Using Elk, we computed the densities of states near the Fermi level of 8 crystals that contain platinum at the PBE level. The results are listed in the table. The geometries underlying these results were relaxed with PBEsol in a preceding step. Unlike the other columns, the mean atomic mass does not result from the calculations and is obtained from the formula alone.

```
crystal       structure  mean atomic mass (u)  DOS within 0.2 eV of the Fermi level (states/eV per atom)
Ni2PdPtSi4           Pm                 66.40                                                      0.242
PtSi              P2_13                111.58                                                      0.220
TiAl2Pt3          P-3m1                114.51                                                      0.541
Zn4CdAu2Pt         R-3m                120.37                                                      0.264
PtTe2         CdI2 type                150.09                                                      0.406
YPt2        cubic Laves                159.69                                                      0.553
GaPt2Bi            Pmmn                167.22                                                      0.402
LiPt7             Fm-3m                171.56                                                      1.159
```

The highest density of states near the Fermi level in the table belongs to LiPt7 (1.159 states/eV per atom) and the lowest density of states near the Fermi level to PtSi (0.220 states/eV per atom). For the majority of entries, a crystal whose density of states near the Fermi level is higher than that of another also has a higher mean atomic mass. For TiAl2Pt3 and GaPt2Bi the trend is reversed: TiAl2Pt3 has the higher density of states near the Fermi level of the two (0.541 states/eV per atom against 0.402 states/eV per atom), while its mean atomic mass is lower (114.51 u against 167.22 u).